Table of volume per atom and formation energy for crystals of space group R3m

Listed below are 10 crystals of space group R3m together with their volume per atom and formation energy, as obtained from calculations with LDA in CP2K. The mean atomic mass in the table is not a calculated result but follows directly from the chemical formula.

| crystal | volume per atom (Å³) | mean atomic mass (u) | formation energy (eV/atom) |
|---|---|---|---|
| AlGa2BAs4 | 20.0 | 59.62 | -0.145 |
| ZrSiC2 | 12.8 | 35.83 | 0.055 |
| AlGaAsN | 16.1 | 46.41 | -0.388 |
| MgPbSe2 | 27.7 | 97.36 | -0.731 |
| Ti4GeC2 | 14.1 | 41.16 | -0.301 |
| Zn3HgSe4 | 23.3 | 89.08 | -0.541 |
| Y2MgP2Br2 | 27.2 | 60.55 | -1.398 |
| Ga2In3As5 | 25.5 | 85.85 | -0.228 |
| Sn4Se3S5 | 23.6 | 72.67 | -0.417 |
| Hg5Se2S3 | 26.1 | 125.71 | -0.237 |

In general, the volume per atom is larger where the mean atomic mass is higher. Against this tendency, Zn3HgSe4 has a higher mean atomic mass than Y2MgP2Br2 (89.08 u and 60.55 u) but a smaller volume per atom (23.3 Å³ and 27.2 Å³). With a mean atomic mass of 59.62 u, AlGa2BAs4 is nearly matched by Y2MgP2Br2 (60.55 u) in this respect, yet the volume per atom differs markedly, being 20.0 Å³ for AlGa2BAs4 and 27.2 Å³ for Y2MgP2Br2.